# Crystals of space group P3m1: density and mean nearest-neighbour distance

Using UPET 0.3.1 with PET-OMAD-S, we calculated the density and mean nearest-neighbour distance of 11 crystals of space group P3m1. The table summarises these values. We should keep in mind that the mean atomic mass comes from the formula alone, not from the calculations.

```
crystal      mean atomic mass (u)  density (g/cm³)  mean nearest-neighbour distance (Å)
ScGa2N3                        38            5.092                               1.9683
Al3NiCu                        41            4.841                               2.4259
Cd4TeSe3                      102            5.705                               2.6557
AlGaSbAs                       73            4.756                               2.5082
Ti3Mo3Si2C4                    45            6.354                               2.1872
Mg3HgSeS3                      56            3.868                               2.4746
HfNbAlN3                       57            9.259                               2.1171
ZrTaCN                         75           10.918                               2.2247
ReWTeSe9                      101            6.532                               2.4824
TiSi2GeO8                      25            2.149                               1.6651
In5Ag9                        110            9.422                               2.8990
```

Crystals with a higher mean atomic mass mostly have a larger mean nearest-neighbour distance as well, although this is a tendency rather than a strict rule. Compare HfNbAlN3 with Al3NiCu. Although the mean atomic mass of HfNbAlN3 (57 u) is higher than that of Al3NiCu (41 u), the mean nearest-neighbour distance of HfNbAlN3 (2.1171 Å) is smaller than that of Al3NiCu (2.4259 Å). For the mean nearest-neighbour distance, the two extremes are In5Ag9, at 2.8990 Å, and TiSi2GeO8, at 1.6651 Å.